## Lattice parameter b, bulk modulus and volume per atom of crystals of space group C222 that contain silicon

The following table gives the lattice parameter b, bulk modulus and volume per atom of 9 crystals of space group C222 that contain silicon. The values are results of PBEsol calculations carried out in the unnamed code.

```
crystal	b (Å)	bulk modulus (GPa)	volume per atom (Å³)
TiV2Si6	7.92	175.87	12.88
WMo2Si6	7.92	226.00	13.25
W2MoSi6	7.93	230.25	13.28
NbV2Si6	7.97	185.85	13.15
NbMo2Si6	8.03	208.84	13.59
TiTa2Si6	8.22	183.44	14.13
TiNb2Si6	8.23	176.74	14.20
Ti2NbSi4Ge2	8.27	156.37	14.54
ZrTaW2Si8	8.62	183.34	14.30
```

- The largest volume per atom belongs to Ti2NbSi4Ge2 (14.54 Å³) and the smallest to TiV2Si6 (12.88 Å³).
- On the whole, the lattice parameter b is larger where the volume per atom is larger.
- WMo2Si6 and NbV2Si6 do not fit the pattern. With 13.25 Å³, WMo2Si6 has a larger volume per atom than NbV2Si6 with 13.15 Å³, yet the lattice parameter b of WMo2Si6 (7.92 Å) is smaller than that of NbV2Si6 (7.97 Å).
- No monotonic trend in the volume per atom emerges down the group: TiV2Si6 12.88 Å³, TiNb2Si6 14.20 Å³, TiTa2Si6 14.13 Å³.